Density and formation energy for crystals of three elements

For 9 crystals of three elements I ran r2SCAN calculations in the unnamed code. The table shows the resulting density and formation energy. The mean atomic mass in the table is taken from the formula and is not a calculation result.

```
crystal  structure  mean atomic mass (u)  density (g/cm³)  formation energy (eV/atom)
LuSc3S4      Pm-3m                  54.8             5.01                       −2.13
Y2CO          R-3m                  51.5             5.57                       −1.99
La3GaO       Pm-3m                 100.5             6.64                       −1.53
Nb2VN3        C2/m                  46.5             7.65                       −1.13
NiPdO2        R-3m                  49.3             7.75                       −0.83
Zn4Se3S      Pm-3m                  66.3             6.06                       −0.55
CaHfH6        R-3m                  28.1             6.19                       −0.35
GaNi2As     Pmn2_1                  65.5             8.13                       −0.33
TiCo2Hg    Heusler                  91.6            11.25                        0.09
```

I get the highest formation energy for TiCo2Hg, 0.09 eV/atom, and the lowest formation energy for LuSc3S4, −2.13 eV/atom. I see a tendency for a higher formation energy to come with a higher density, with a few entries that don't follow it. It doesn't hold for every pair. For Zn4Se3S I get a formation energy of −0.55 eV/atom and a density of 6.06 g/cm³, for La3GaO a formation energy of −1.53 eV/atom and a density of 6.64 g/cm³, so Zn4Se3S has the higher formation energy but its density is lower. Another exception is CaHfH6: its formation energy is higher than that of Nb2VN3 (−0.35 eV/atom against −1.13 eV/atom), yet its density is lower (6.19 g/cm³ against 7.65 g/cm³). Averaged over the 3 crystals that contain oxygen, the formation energy is −1.45 eV/atom. For the rest it is −0.73 eV/atom.